### Table of longitudinal speed of sound, transverse speed of sound and minimum optical phonon frequency for crystals of two elements

Calculated longitudinal speed of sound, transverse speed of sound and minimum optical phonon frequency are given here for 12 crystals of two elements. The method is PET-OMat-S, and the program is UPET.

| crystal | longitudinal speed of sound (km/s) | transverse speed of sound (km/s) | min. optical phonon at Γ (cm⁻¹) |
|---|---|---|---|
| AlAs (wurtzite) | 5.80 | 3.35 | 73 |
| Cu2C (antifluorite) | 6.12 | 3.19 | 208 |
| MnNi7 (Cmmm) | 5.79 | 3.18 | 148 |
| WMo3 (P2/m) | 5.84 | 3.13 | 134 |
| TaAl12 (Im-3) | 5.91 | 3.07 | 119 |
| ZrAs (P6_3/mmc) | 5.44 | 3.06 | 88 |
| ZnO (wurtzite) | 5.78 | 2.83 | 97 |
| ZrPd5 (F-43m) | 4.79 | 2.39 | −49 |
| In2Ni (antifluorite) | 3.80 | 1.95 | 128 |
| Tl3Ru (P4_2/mnm) | 3.05 | 1.66 | 24 |
| La3In (Cu3Au type) | 2.92 | 1.53 | 41 |
| ThNi (Pnma) | 3.20 | 1.41 | 31 |

At 208 cm⁻¹, Cu2C has the highest minimum optical phonon frequency in the table. At the other end stands ZrPd5, with −49 cm⁻¹. A higher minimum optical phonon frequency mostly goes with a higher longitudinal speed of sound. This is a tendency, not a strict rule. The tendency fails for In2Ni and AlAs. The minimum optical phonon frequency is 128 cm⁻¹ for In2Ni and 73 cm⁻¹ for AlAs. The longitudinal speed of sound is 3.80 km/s for In2Ni and 5.80 km/s for AlAs, so that of In2Ni is lower. The comparison of MnNi7 with TaAl12 gives one more exception. The minimum optical phonon frequency is 148 cm⁻¹ for MnNi7 and 119 cm⁻¹ for TaAl12, so MnNi7 has the higher value. The longitudinal speed of sound is 5.79 km/s for MnNi7 and 5.91 km/s for TaAl12, which makes it lower for MnNi7. In this table, a phonon frequency below zero is an imaginary frequency. The structure in this form is then not stable.